# Computed elastic constant C11, elastic constant C33 and elastic constant C44 for crystals that contain nickel

The elastic constant C11, elastic constant C33 and elastic constant C44 shown here for 13 crystals that contain nickel were not measured but calculated, with MACE-MPA-0 as implemented in MACE 0.3.16. The mean atomic mass given in the table was not a result of the calculations but followed directly from the chemical formula.

```
crystal	structure	C11 (GPa)	C33 (GPa)	mean atomic mass (u)	C44 (GPa)
Al4NiCu2	R3m	158.71	164.5	41.96	39
ZrNi6Si6	P6/mmm	293.71	535.5	47.07	92
Co2NiCu2	R3m	302.59	312.5	60.73	64
Mn3Ni2Pd2	R3m	245.53	310.3	70.72	69
Mn2Fe3Ni4Pt	P4mm	238.27	232.5	70.73	114
TaNi2Si2	I4/mmm	184.09	251.7	70.90	71
Al3NiIrRu	P4mm	330.34	334.2	72.15	110
ZrNiGe2	P4/nmm	212.38	127.2	73.79	93
CoNi3Ag4	R3m	215.76	195.2	83.31	36
NiMo2	I4/mcm	312.15	343.2	83.53	82
In4Ni7Au	P-6m2	125.33	237.8	88.93	11
NiWGe	P4/nmm	227.04	309.8	105.05	57
NiAuSnSb	P3m1	127.24	153.8	124.03	35
```

The elastic constant C11 and the elastic constant C33 tended to rise together: where the elastic constant C11 was higher, the elastic constant C33 was usually higher as well. An exception to this tendency was ZrNiGe2: its elastic constant C11 was higher than that of In4Ni7Au (212.38 GPa against 125.33 GPa), yet its elastic constant C33 was lower (127.2 GPa against 237.8 GPa). Among these crystals, In4Ni7Au had the lowest elastic constant C11 (125.33 GPa) and Al3NiIrRu the highest (330.34 GPa).